What follows is a table of elastic constant C13 and elastic constant C12 for 18 crystals that contain tantalum, computed with SevenNet at the SevenNet-0 level. Unlike the other columns, the mean atomic mass is not calculated in these runs. It is derived from the formula alone.

```
crystal              C13 (GPa)  mean atomic mass (u)  C12 (GPa)
Ta2NbN3 (P-6)              237                 82.80     251.32
TaMo3CN3 (P3m1)            229                 65.35     205.01
TiTaW2Mo4 (R-3m)           216                122.54     216.75
TiTaCo3Ru3 (P-4m2)         193                 88.60     214.19
TaNbC2 (P4/mmm)            156                 74.47     290.02
TiTa3Cr2C6 (P3)            144                 63.90     176.23
TaNbAg2O6 (R-3)            132                 58.56     114.27
TaSiC2 (P-4m2)             129                 58.26      63.29
YTaSi2O8 (I-4)             121                 37.83     155.97
Ta5P6 (P6_3/mcm)           115                 99.14     125.62
TaAg4 (I4/m)               107                122.49      92.52
Ba3Hf2TaO9 (P4/mmm)         93                 72.93      91.94
LiTaO3 (R-3c)               92                 47.18      62.93
Li2TaNbO6 (R-3)             89                 38.37      47.60
Li2Ta3NbAg2O12 (R3)         68                 52.87      67.14
TaMnZnAl9 (P-6m2)           64                 45.34      90.11
Ba2TaSbO6 (P4/mmm)          60                 67.34      78.72
Na4TaO4 (I4/m)              37                 37.43      32.82
```

Among the crystals listed, the highest elastic constant C12 belongs to TaNbC2 (290.02 GPa) and the lowest elastic constant C12 to Na4TaO4 (32.82 GPa). The elastic constants C12 and elastic constants C13 in the table broadly rise together, so that a crystal with a higher elastic constant C12 usually also has a higher elastic constant C13.

One departure from this trend is Ba3Hf2TaO9: its elastic constant C12 of 91.94 GPa is higher than that of TaSiC2 (63.29 GPa), yet its elastic constant C13, 93 GPa, is lower than the 129 GPa of TaSiC2. Splitting the table into the 8 crystals that contain oxygen and all others gives mean elastic constants C12 of 81.42 GPa and 172.51 GPa, respectively.